# Crystals that contain silicon: mean nearest-neighbour distance and density

The values in the following table are the mean nearest-neighbour distance and density of 10 crystals that contain silicon. I obtained them from LAK calculations carried out in VASP.

| crystal | structure | mean nearest-neighbour distance (Å) | density (g/cm³) |
|---|---|---|---|
| Hf2SiGe | Pmmm | 2.729 | 10.206 |
| Ti2SiGe | Pmmm | 2.648 | 5.237 |
| Ti2SiGe3 | P2/c | 2.620 | 6.037 |
| TiSi2 | fluorite | 2.586 | 3.244 |
| Si2Ge4SnPb | I-4 | 2.521 | 5.245 |
| ZrCo6SiGe5 | P6mm | 2.441 | 8.103 |
| V6SiGe | Pm-3 | 2.438 | 6.234 |
| Co8Si3Ge5 | R3 | 2.339 | 8.101 |
| Si3GeC4 | P3m1 | 1.900 | 3.904 |
| HfSiGe2O8 | Immm | 1.853 | 6.706 |

Between density and mean nearest-neighbour distance there is no evident link in these data. Of the crystals listed, Hf2SiGe has the largest mean nearest-neighbour distance, 2.729 Å, and HfSiGe2O8 the smallest, 1.853 Å. These calculations say nothing about whether each crystal can be made. Some of them exist only on paper.